# The effective hole mass and effective electron mass of crystals that contain zinc

Calculations with PBE+D3 in SIESTA 5.4.2 give the effective hole mass and effective electron mass of the 10 crystals that contain zinc listed in the table below. The crystal structures had been relaxed beforehand with another method, PBE. Unlike the other columns, the mean atomic mass is not calculated but follows from the formula alone.

```
crystal,mean atomic mass (u),hole mass (mₑ),electron mass (mₑ)
ZnAl6SiN8 (Pm),23,1.25,0.292
MgZnO2 (P3m1),30,0.98,0.257
Zn2AlGaIn2O8 (R3m),42,1.62,0.221
MgZn5O6 (Cm),37,0.62,0.196
Mg3Zn3Cd2O8 (P3m1),39,0.80,0.190
MgZn2CdO4 (R3m),41,0.66,0.166
ZnSiS3 (R3c),38,0.65,0.158
MgZn2CdTe4 (Pm),97,0.24,0.101
ZnCdHgS3 (Cm),79,0.24,0.096
Zn2Cd3TeSe4 (Cm),91,0.18,0.069
```

Of all the crystals in the table, ZnAl6SiN8 has the largest effective electron mass, 0.292 mₑ, and Zn2Cd3TeSe4 the smallest, 0.069 mₑ. On the whole, the effective electron mass is larger where the effective hole mass is larger. This is a tendency, not a strict law. Exceptions exist, and MgZn2CdO4 and MgZn5O6 provide one. Although MgZn2CdO4 has the larger effective hole mass of the two, 0.66 mₑ against 0.62 mₑ, its effective electron mass of 0.166 mₑ is smaller than that of MgZn5O6, 0.196 mₑ. Taking the 5 crystals that contain cadmium on their own, we find a mean effective electron mass of 0.124 mₑ. For the remaining crystals the mean is 0.225 mₑ.

Calculations of this kind do not show whether all of these crystals can be made, and some of them exist only on paper.